For each of 10 crystals of four elements, the table shows the band gap and effective electron mass. These figures were computed with optB88-vdW, using CP2K. The crystal structures were relaxed beforehand with PBE.

```
crystal      structure  band gap (eV)  electron mass (mₑ)
Sc2Ga2InN5        R-3m            1.0               0.327
KLiTe2H2            Pm            2.2               0.518
Mg3ZnSi4N8          P1            3.7               0.349
Al2Ga2PN3         Fmm2            1.2               0.218
LuAlHgC2         P-4m2            0.4               0.190
ScGaBN3           P3m1            2.3               0.262
Zn4Cd4SeS7        P3m1            1.0               0.125
AlGaPN      I2_12_12_1            1.8               0.196
ZnAg2SiSe4         I-4            0.8               0.093
Al3Ga3As5N        Pmm2            0.5               0.198
```

KLiTe2H2 has the largest effective electron mass in the table, 0.518 mₑ. The smallest effective electron mass belongs to ZnAg2SiSe4, at 0.093 mₑ. There is a broad trend in the table. A larger effective electron mass tends to go with a larger band gap, though not in every case. Not every crystal fits. Sc2Ga2InN5 has the larger effective electron mass (0.327 mₑ, against 0.196 mₑ for AlGaPN) but the smaller band gap (1.0 eV, against 1.8 eV).